The table lists the effective electron masses of 11 crystals of three elements, calculated with PBEsol+D3 in GPAW 26.7.0. All crystal structures used here come from an earlier relaxation with PBE+D3(BJ). The mean atomic mass column is taken from the formulas rather than computed.

| crystal | electron mass (mₑ) | mean atomic mass (u) |
|---|---|---|
| MgSnO2 (P4mm) | 0.49 | 43.8 |
| AlBN2 (P-3m1) | 0.84 | 16.5 |
| GaIn3S4 (P3m1) | 0.14 | 67.8 |
| SnPbI4 (P2/m) | 0.30 | 138.9 |
| Sn2SeS3 (P3m1) | 0.32 | 68.8 |
| ZnSnO2 (P4mm) | 0.33 | 54.0 |
| ZnI2O6 (P3) | 0.78 | 46.1 |
| Bi3As5O12 (P1) | 1.26 | 59.7 |
| HgICl (P-4m2) | 0.21 | 121.0 |
| As4P3Br3 (Cm) | 0.27 | 63.2 |
| GaInS2 (R3m) | 0.15 | 62.2 |

Broadly, a larger effective electron mass goes with a lower mean atomic mass in this set. SnPbI4 runs against this trend: its effective electron mass is larger than that of GaIn3S4 (0.30 mₑ against 0.14 mₑ), yet its mean atomic mass, at 138.9 u, is higher than the 67.8 u of GaIn3S4. The largest effective electron mass in the table belongs to Bi3As5O12 (1.26 mₑ), the smallest to GaIn3S4 (0.14 mₑ).